Crystals that contain gallium: band gap and effective electron mass

Here we collect 9 crystals that contain gallium. For each one the table gives the band gap and effective electron mass, calculated with LDA using CP2K. The geometries come from an earlier relaxation with PBE.

| crystal | band gap (eV) | electron mass (mₑ) |
|---|---|---|
| LaGaO3 (R-3c) | 3.14 | 0.47 |
| AlGaInN3 (P3m1) | 0.74 | 0.12 |
| Ga5As2P3 (R3m) | 0.61 | 0.05 |
| Mg2Al3GaO8 (C2/m) | 3.62 | 0.33 |
| Al4GaSb5 (Cm) | 0.82 | 0.06 |
| Sc6GaInN8 (Fmm2) | 1.18 | 0.70 |
| YAlGa2N4 (Cm) | 1.63 | 0.20 |
| GaFeSbAsO6 (R3) | 0.50 | 1.45 |
| Ga6AsN5 (P31m) | 0.74 | 0.10 |

Knowing the effective electron mass of one of these crystals tells you little about its band gap. Averaged over the 3 crystals that contain oxygen, the band gap is 2.42 eV, compared with 0.95 eV for the rest.